For 16 point defects in crystals that contain indium, the density of states near the Fermi level, change in volume per atom and substitution energy were calculated with HSE06, using the unnamed plane-wave code, and are given in the following table.

```
crystal    crystal structure                      defect  DOS within 0.4 eV of the Fermi level (states/eV per atom)  change in volume (%)  substitution energy (eV)
In8As5N3               I-4m2   S-doped, cell of 32 atoms                                                       0.08                -0.533                    -1.318
ScInTe2                  R3m  Bi-doped, cell of 28 atoms                                                       0.11                -0.429                     1.736
BaIn9Ir2              P6/mmm  Zn-doped, cell of 24 atoms                                                       0.18                -0.998                     0.249
Hf4InN3             P6_3/mmc   O-doped, cell of 48 atoms                                                       0.23                 0.095                    -0.435
In3Pd2                 P-3m1  Co-doped, cell of 30 atoms                                                       0.26                -1.131                     2.479
In2Ni3Se2               R-3m  Pt-doped, cell of 28 atoms                                                       0.31                 1.498                    -0.309
InRh               CsCl type  Mg-doped, cell of 32 atoms                                                       0.32                -0.619                    -0.798
La4InTe3              I4/mmm  Pb-doped, cell of 32 atoms                                                       0.35                 0.171                    -0.650
Zr3InN2             P6_3/mmc   B-doped, cell of 36 atoms                                                       0.37                 1.422                     1.832
In2Pt           antifluorite  Co-doped, cell of 24 atoms                                                       0.37                -1.432                     2.840
InTe               rock salt  Ge-doped, cell of 32 atoms                                                       0.38                -0.663                     0.715
In7Sb2As5               C2/m  Se-doped, cell of 28 atoms                                                       0.39                -0.954                    -1.469
InP                rock salt  Sb-doped, cell of 32 atoms                                                       0.39                 2.224                     0.474
In                    I4/mmm  Ni-doped, cell of 32 atoms                                                       0.41                -1.400                     0.481
ScInCu              P6_3/mmc   Y-doped, cell of 36 atoms                                                       0.51                 1.318                    -0.071
Sc9ZrIn2              P4/mmm   Y-doped, cell of 24 atoms                                                       0.98                 1.298                     0.357
```

With respect to the density of states near the Fermi level, the extremes are Y-doped Sc9ZrIn2 at 0.98 states/eV per atom and S-doped In8As5N3 at 0.08 states/eV per atom. A relation between the change in volume per atom and the density of states near the Fermi level is not apparent from these data. The change in volume per atom hardly distinguishes Y-doped ScInCu from Y-doped Sc9ZrIn2 (1.318 % against 1.298 %). The density of states near the Fermi level, however, is 0.51 states/eV per atom for Y-doped ScInCu and 0.98 states/eV per atom for Y-doped Sc9ZrIn2. The mean density of states near the Fermi level is 0.53 states/eV per atom over the 3 crystals that contain scandium and 0.31 states/eV per atom over the remaining ones.

The defect energies are for neutral defects, with atoms exchanged with the pure elements.